Volume per atom and Grüneisen parameter of crystals of two elements

UPET calculations at the PET-OMAD-S level supplied the volume per atom and Grüneisen parameter of the 10 crystals of two elements collected here.

| crystal | volume per atom (Å³) | Grüneisen parameter at 300 K |
|---|---|---|
| Na5Mg (P-62m) | 33.0 | 1.169 |
| Ca2Bi (I4/mmm) | 32.0 | 1.416 |
| NiGe2 (fluorite) | 15.2 | 1.960 |
| CrMo (CsCl type) | 13.3 | 1.645 |
| ScTi (Pmma) | 19.8 | 0.645 |
| Be2C (antifluorite) | 6.7 | 1.307 |
| YPb3 (Cu3Au type) | 27.8 | 2.278 |
| TaSi2 (P6_222) | 14.3 | 1.616 |
| Ni2B (I4/mcm) | 8.5 | 1.989 |
| FeTe2 (Pa-3) | 19.9 | 1.340 |

Across the table, volumes per atom run from 6.7 Å³ for Be2C to 33.0 Å³ for Na5Mg. In this table, Grüneisen parameter and volume per atom show no clear relation.